# Minimum optical phonon frequency, band gap, effective hole mass and lattice parameter a of crystals of space group P-3m1 that contain oxygen

For 8 crystals of space group P-3m1 that contain oxygen, the minimum optical phonon frequency, band gap, effective hole mass and lattice parameter a were calculated with r2SCAN in VASP and collected in the table below.

| crystal | min. optical phonon at Γ (cm⁻¹) | band gap (eV) | hole mass (mₑ) | a (Å) |
|---|---|---|---|---|
| Ga2O3 | -78.94 | 2.957 | 0.9 | 3.0028 |
| Sr2CaO3 | 100.97 | 3.808 | 0.9 | 3.5692 |
| La2SO2 | 103.22 | 3.394 | 1.6 | 4.0542 |
| Gd2O3 | 104.05 | 4.141 | 1.0 | 3.7280 |
| LaYAl2O6 | 104.72 | 4.152 | 1.8 | 3.5784 |
| LuYAl2O6 | 107.74 | 4.245 | 1.3 | 3.3986 |
| YScAl2O6 | 127.17 | 4.662 | 1.2 | 3.3342 |
| Y2O3 | 141.05 | 4.686 | 0.9 | 3.6565 |

Crystals with a larger band gap tended to have a higher minimum optical phonon frequency as well. Not every crystal followed this tendency. Sr2CaO3, with a band gap of 3.808 eV, had a larger band gap than La2SO2 (3.394 eV), yet its minimum optical phonon frequency of 100.97 cm⁻¹ was lower than the 103.22 cm⁻¹ of La2SO2. The 4 crystals that contain yttrium had a mean minimum optical phonon frequency of 120.17 cm⁻¹, the others a mean of 57.33 cm⁻¹. Where the table gave a negative phonon frequency, that frequency was imaginary, and the structure was therefore not stable in this form. These calculations gave no evidence on whether all the crystals can be made, and some are known only on paper.